This screening covers 6 crystals of space group P-1 that contain tin. For each crystal, the lattice parameter a, lattice parameter b and density were computed at the PET-OMAD-S level using UPET 0.3.1.

```
crystal     a (Å)  b (Å)  density (g/cm³)
WSnTe2Se2   6.971   7.69             7.04
Si4GeSn     6.903   6.91             3.74
Pd2PtSnTe4  6.852   7.10             8.99
Tl2SnSe3    6.470   7.22             7.22
SiGeSn2Se8  6.357   6.46             5.53
Na4SnO4     5.883   5.89             3.36
```

There is a tendency for lattice parameter a and lattice parameter b to move in the same direction. Crystals with a larger lattice parameter a mostly show a larger lattice parameter b. An example against the trend is Si4GeSn. Its lattice parameter a of 6.903 Å exceeds the 6.470 Å of Tl2SnSe3. Its lattice parameter b of 6.91 Å is nonetheless smaller than that of Tl2SnSe3, which is 7.22 Å. Of all crystals listed, WSnTe2Se2 has the largest lattice parameter a (6.971 Å). Na4SnO4 has the smallest lattice parameter a (5.883 Å).